## Calculated electron affinity, mean nearest-neighbour distance and minimum direct gap for films with (11-20) faces

We calculated the electron affinity, mean nearest-neighbour distance and minimum direct gap of 6 films with (11-20) faces with vdW-DF-C09, using SIESTA, and collect the values below.

| crystal | crystal structure | film | electron affinity (eV) | mean nearest-neighbour distance (Å) | minimum direct gap (eV) |
|---|---|---|---|---|---|
| Tl2BrCl(11-20) | R-3m | 4.5 Å | 2.013 | 2.990 | 3.791 |
| AlN(11-20) | wurtzite | 7.8 Å | 3.074 | 1.855 | 2.695 |
| YTlS2(11-20) | R-3m | 5.9 Å | 3.183 | 2.756 | 1.151 |
| Li5Ga5Te8S2(11-20) | – | 11 Å, S at the surface | 4.320 | 2.484 | 0.769 |
| Li5Ga5Te8Se2(11-20) | – | 11 Å, Se at the surface | 4.400 | 2.537 | 0.715 |
| LiGaTe2(11-20) | – | 11 Å, Te at the surface | 4.426 | 2.605 | 0.638 |

The electron affinity is largest for LiGaTe2(11-20) at 4.426 eV and smallest for Tl2BrCl(11-20) at 2.013 eV. Ordering the crystals by electron affinity gives precisely the opposite sequence to ordering them by minimum direct gap. Among the 3 crystals that contain tellurium, the electron affinity averages 4.382 eV. Outside this group the average is 2.757 eV.